Listed below are the volume per atom, elastic constant C12 and elastic constant C11 of 17 crystals that contain silicon. All values were obtained from SevenNet-0 calculations in SevenNet.

```
crystal              volume per atom (Å³)  C12 (GPa)  C11 (GPa)
ZnCu2SiO4 (P-3m1)                    10.9       78.4     184.18
HfSi5C6 (P3m1)                       11.3      144.0     360.35
Si7PbC8 (P3m1)                       11.4      116.8     319.53
WSiC2 (P3m1)                         11.5      155.6     301.13
Zr2Cr2SiC3 (P3m1)                    12.1      169.4     303.39
NbSiC (P4/nmm)                       12.3      223.8     365.79
ZrSi2C3 (P3m1)                       12.3      134.1     313.98
WSi2 (P6_222)                        13.7      160.8     279.40
CoNi2RuSi8 (R3m)                     13.7      145.4     177.55
Ti3Ir3Si2Ge (P-6)                    15.0      174.4     271.44
Zr3Co3Si2Ge (P-62m)                  15.2      118.1     215.75
Si4Ge2SnC3 (R3m)                     15.4       78.9     169.52
Pd3RuSi8 (Pm-3m)                     16.0      118.0     150.55
Y2Si3P4O3 (P-42_1m)                  18.4       65.9     121.51
Si14GeSn (R3)                        19.6       51.6      89.20
Si5Sn3 (R3m)                         25.5       48.7      86.38
Mg2SiSnSb4 (I-4)                     33.6       39.9      50.88
```

The elastic constant C12 ranges from 39.9 GPa for Mg2SiSnSb4 to 223.8 GPa for NbSiC. For most pairs of crystals in the table, the one with the higher elastic constant C11 also has the higher elastic constant C12. One deviation concerns HfSi5C6 and Ti3Ir3Si2Ge: with 360.35 GPa against 271.44 GPa, HfSi5C6 has the higher elastic constant C11, yet its elastic constant C12, 144.0 GPa, is lower than the 174.4 GPa of Ti3Ir3Si2Ge. Whether each of these crystals can be made is not determined by these calculations, and some are known only on paper.